## Crystals that contain oxygen: shear modulus and mean nearest-neighbour distance

This report covers 10 crystals that contain oxygen. Their shear modulus and mean nearest-neighbour distance were obtained from MACE-MPA-0 calculations carried out with MACE. The mean atomic mass is included for reference and is simply worked out from the formula of each crystal.

| crystal | structure | shear modulus (GPa) | mean atomic mass (u) | mean nearest-neighbour distance (Å) |
|---|---|---|---|---|
| LiAgBi2O6 | R32 | 33.21 | 62.88 | 2.1081 |
| ScGaBi2O6 | R3 | 40.86 | 62.86 | 2.0714 |
| In2CO | P4/mmm | 55.44 | 64.41 | 2.3123 |
| Ba2YTaO6 | P4/mmm | 70.15 | 64.05 | 2.2419 |
| NbInPb2O6 | Amm2 | 31.23 | 71.81 | 2.0613 |
| AlInB2O6 | R-3 | 98.88 | 25.94 | 1.5231 |
| Zr2HfTiSi4O16 | C2 | 88.02 | 32.38 | 1.7403 |
| VSnO4 | P-42_1m | 87.19 | 38.94 | 1.9633 |
| Sr2TiCrO6 | P4/mmm | 87.97 | 37.11 | 2.1185 |
| TiO2 | C2/m | 59.47 | 26.62 | 1.8682 |

The mean atomic mass and the shear modulus broadly run against each other here. Where the mean atomic mass is higher, the shear modulus is mostly lower. Compare In2CO with LiAgBi2O6. Although In2CO has a higher mean atomic mass (64.41 u versus 62.88 u), its shear modulus is higher (55.44 GPa versus 33.21 GPa).